## Distance to the site's neighbours and gap between filled and empty levels for a set of point defects in crystals that contain tantalum

The table below lists the distance to the site's neighbours and gap between filled and empty levels of 14 point defects in crystals that contain tantalum. All values were calculated with r2SCAN+D3(BJ)-ATM in the unnamed code.

| crystal | crystal structure | defect | mean distance to neighbours (Å) | gap between filled and empty levels (eV) |
|---|---|---|---|---|
| LiTaO3 | R3c | Se-doped, cell of 40 atoms | 2.4314 | 2.31 |
| Ba2LaTaO6 | R-3 | P-doped, cell of 30 atoms | 2.5690 | 0.26 |
| Mg2TaN3 | C2/m | Zr-doped, cell of 36 atoms | 2.1811 | 0.00 |
| Ta3S5 | P1 | 10% Cl | 2.5378 | 0.00 |
| Sr2TaAlO6 | Fm-3m | 8.33% S | 2.3735 | 3.12 |
| CaTa4O11 | P6_322 | Zr-doped, cell of 32 atoms | 2.0800 | 0.55 |
| K2TaNbO6 | P4/mmm | Ru-doped, cell of 40 atoms | 1.9646 | 0.83 |
| Ca2Ta2O7 | Fd-3m | P-doped, cell of 44 atoms | 2.3701 | 0.48 |
| TaAs | I4_1md | W-doped, cell of 36 atoms | 2.5840 | 0.00 |
| TaVO5 | P2_1/m | 5% N | 1.6617 | 0.56 |
| ScTaO4 | Pnc2 | Zr-doped, cell of 24 atoms | 2.1027 | 0.00 |
| Ta2O5 | Pmmn | 5% As | 2.4061 | 1.01 |
| YTaO4 | P2/c | Sr-doped, cell of 24 atoms | 2.5002 | 0.00 |
| LaTaO4 | Cmc2_1 | 12.5% Se | 2.7117 | 2.28 |

The distance to the site's neighbours ranges from 1.6617 Å for TaVO5 with 5% N to 2.7117 Å for LaTaO4 with 12.5% Se. In this table, the gap between filled and empty levels and the distance to the site's neighbours show no clear relation.